A survey of band gaps in crystals of space group P4/nmm

Here we compare 8 crystals of space group P4/nmm in terms of their band gaps. The values were computed with r2SCAN+rVV10, using VASP. All structures were first relaxed with r2SCAN and then used as they were. Unlike the other columns, the mean atomic mass is not calculated but read off from the formula.

```
crystal  mean atomic mass (u)  band gap (eV)
Nb2CN                      53            0.0
Ge2SeS                     64            0.7
LaCuTeO                    87            1.5
Sn2SeS                     87            0.8
KMgBi                      91            0.9
TaSiAs                     95            0.0
NbAg                      100            0.0
Pb2SeS                    131            0.6
```

No simple group trend appears in Ge2SeS 0.7 eV, Sn2SeS 0.8 eV, Pb2SeS 0.6 eV: as one element moves down its group, the band gap does not change monotonically. The band gap does not follow the mean atomic mass in any recognisable way across this set.